We ran LDA calculations in CP2K for 11 films that contain aluminium. The table gives the resulting surface energy and work function for each of them.

```
crystal        crystal structure    film  surface energy (J/m²)  work function (eV)
GaAlP2(001)                 Pmmn   7.2 Å                    0.7                5.30
TiAl4(100)                  C2/m  10.9 Å                    1.6                4.52
TiAl2(001)              I4_1/amd  17.9 Å                    1.9                4.42
Al4Ni3(001)                 C2/m   4.5 Å                    1.8                4.50
Al2GaAs3(001)               Immm  16.8 Å                    1.0                4.67
AlMoB(001)                  Cmcm   6.2 Å                    3.2                4.72
AlBSb2(11-20)                R3m   6.1 Å                    0.6                4.19
Al2CS(11-20)                 R3m   8.5 Å                    1.3                3.95
AlCu(11-20)                 R-3m   6.9 Å                    1.4                4.54
ZrAl3(100)                I4/mmm   5.9 Å                    2.0                4.35
ZrAlMoN3(110)               I4mm   6.5 Å                    1.6                3.43
```

At the top of the range, the surface energy of AlMoB(001) is highest, at 3.2 J/m². At the bottom sits AlBSb2(11-20), with 0.6 J/m². The work function does not follow the surface energy in any obvious way here.